Comparing band gap, elastic constant C13 and formation energy across crystals of four elements

The table lists the band gap, elastic constant C13 and formation energy of 12 crystals of four elements. We calculate all values with PBEsol in VASP 6.6.1.

| crystal | structure | band gap (eV) | C13 (GPa) | formation energy (eV/atom) |
|---|---|---|---|---|
| AlGaHgS4 | I-4 | 1.790 | 34 | −0.7091 |
| Al4GaAs3N2 | I-4m2 | 0.932 | 77 | −0.4191 |
| Sr3LiAsO6 | R-3c | 2.966 | 50 | −2.4668 |
| MgCd5Te4Se2 | P3m1 | 0.422 | 30 | −0.4966 |
| Ga4B2Sb3As3 | P3m1 | 0.000 | 40 | 0.2018 |
| AlGaAg2S4 | I-42m | 0.976 | 65 | −0.6096 |
| Zn2Cd2TeS3 | R3m | 0.000 | 40 | −0.5542 |
| SrCaLi2H6 | P4/mmm | 1.313 | 10 | −0.5488 |
| AlIn5Sb3As3 | P3m1 | 0.000 | 29 | −0.1237 |
| MgHgSn2As4 | I-4 | 0.000 | 43 | −0.1323 |
| SrZrTeO2 | P4/mmm | 1.471 | 19 | −2.2461 |
| Li2MoGeO6 | R-3 | 2.382 | 109 | −2.0132 |

For this set of crystals, knowing the band gap tells us little about the elastic constant C13. For the elastic constant C13, we find a mean of 26 GPa among the 3 crystals that contain strontium and a mean of 52 GPa among the others. At 109 GPa, the elastic constant C13 of Li2MoGeO6 is the highest elastic constant C13 in the table. The lowest elastic constant C13 belongs to SrCaLi2H6, with 10 GPa. PBEsol usually gives band gaps that are smaller than the measured values. Whether all of these crystals can be made is a question these calculations do not answer, and some of them exist only on paper.